The table below lists the layer spacing, mean nearest-neighbour distance, density of states near the Fermi level and maximum atomic spin moment of 6 sheets that contain chromium, all calculated with PBE+D3(BJ) in VASP.

| crystal | form | layer spacing (Å) | mean nearest-neighbour distance (Å) | DOS within 0.2 eV of the Fermi level (states/eV per atom) | max. spin moment of an atom (μB) |
|---|---|---|---|---|---|
| CrNiO4 | 2 layers | 4.51 | 1.898 | 0.442 | 1.871 |
| CrCo3O8 | 2 layers | 4.52 | 1.875 | 0.760 | 1.362 |
| Mn3CrO8 | 2 layers | 4.57 | 1.915 | 0.325 | 2.842 |
| VCrS4 | 2 layers | 5.61 | 2.318 | 0.551 | 1.932 |
| NbCrS4 | 2 layers | 5.84 | 2.338 | 0.423 | 0.663 |
| Cr2SeS2 | parallel, S over a deeper S | 9.46 | 2.247 | 0.669 | 2.260 |

No crystal in the table exceeds the maximum atomic spin moment of Mn3CrO8, at 2.842 μB, and none falls below that of NbCrS4, at 0.663 μB. Whatever the density of states near the Fermi level, the maximum atomic spin moment seems to go its own way in this table.